# Calculated effective electron mass and band gap for crystals of space group P3m1

I ran WC calculations in FLEUR MaX-R8.1 for 10 crystals of space group P3m1, and the table collects their effective electron mass and band gap. All structures come from an earlier relaxation with PBEsol. I took the mean atomic mass straight from the formula, not from the calculations.

| crystal | mean atomic mass (u) | electron mass (mₑ) | band gap (eV) |
|---|---|---|---|
| Ca2BiCl | 81 | 0.2 | 1.0 |
| LaLuO3 | 72 | 1.1 | 4.0 |
| LuScO3 | 54 | 1.0 | 3.5 |
| ScAlAs2 | 55 | 0.7 | 1.5 |
| MgZnHgS3 | 64 | 0.1 | 0.8 |
| CaZnSe2 | 66 | 0.1 | 1.3 |
| YScInN3 | 48 | 0.5 | 1.1 |
| Al3Sb2As | 67 | 0.1 | 0.4 |
| LaYO3 | 55 | 1.0 | 4.0 |
| LuYO3 | 62 | 0.8 | 4.2 |

Band gap ranges from 0.4 eV for Al3Sb2As up to 4.2 eV for LuYO3. As a rule, the larger the effective electron mass, the larger the band gap, although the trend is not strict.

One exception is Ca2BiCl: its effective electron mass is larger than that of CaZnSe2 (0.2 mₑ against 0.1 mₑ), yet its band gap is smaller (1.0 eV against 1.3 eV). For the crystals that contain oxygen, 4 in all, the band gap averages 3.9 eV. For the remaining ones it averages 1.0 eV.